Calculations with r2SCAN in VASP provided the minimum direct gap and maximum zone-centre phonon frequency without LO shift of 10 crystals of space group P-4m2, which are presented in the following table.

\begin{tabular}{lrr}
\hline
crystal & minimum direct gap (eV) & max. phonon at Γ, no LO shift (cm⁻¹) \\
\hline
YTaO4 & 3.29 & 674.9 \\
ScAl5N6 & 3.23 & 855.9 \\
Al5GaP6 & 1.90 & 491.2 \\
Al4AsP3 & 1.83 & 469.6 \\
Al5GaAs6 & 1.78 & 396.6 \\
GaBP2 & 1.00 & 682.9 \\
Cd2TeSe & 0.91 & 165.0 \\
Al2GaIn3Sb6 & 0.58 & 319.7 \\
ZrTiPd2Sn2 & 0.58 & 224.9 \\
Si2GeSn & 0.48 & 381.9 \\
\hline
\end{tabular}

- A positive relation between minimum direct gap and maximum zone-centre phonon frequency without LO shift is apparent. Crystals whose minimum direct gap is larger generally have a higher maximum zone-centre phonon frequency without LO shift, though not in every case.
- An exception is Cd2TeSe. Its minimum direct gap (0.91 eV) is larger than that of Si2GeSn (0.48 eV), yet its maximum zone-centre phonon frequency without LO shift, 165.0 cm⁻¹, is lower than the 381.9 cm⁻¹ of Si2GeSn.
- Of all entries, YTaO4 has the largest minimum direct gap and Si2GeSn the smallest minimum direct gap, at 3.29 eV and 0.48 eV respectively.